For 7 crystals that contain cadmium, the band gaps were calculated with HSE06 in VASP and are given in the table. All crystal structures had previously been relaxed using PBEsol. The mean atomic mass is not a result of the calculations but follows from the formula.

| crystal | structure | band gap (eV) | mean atomic mass (u) |
|---|---|---|---|
| CdHg2Te3 | Imm2 | 0.4 | 149.4 |
| Cd2As3I | C2/c | 1.5 | 96.1 |
| ZnBe3Cd2Te3Se3 | P31m | 2.3 | 78.1 |
| BeCd5Se3S3 | P3m1 | 1.7 | 75.3 |
| MgCdSe2 | I-42d | 2.6 | 73.7 |
| Cd2GeSnP4 | Fmm2 | 0.7 | 67.5 |
| CdN2 | P6/mmm | 0.0 | 46.8 |

Among these crystals, the band gap is largest for MgCdSe2 (2.6 eV) and smallest for CdN2 (0.0 eV). Sorting by the mean atomic mass gives no clear order in the band gap. The mean band gap is 2.2 eV for the 3 crystals that contain selenium and 0.7 eV for the others.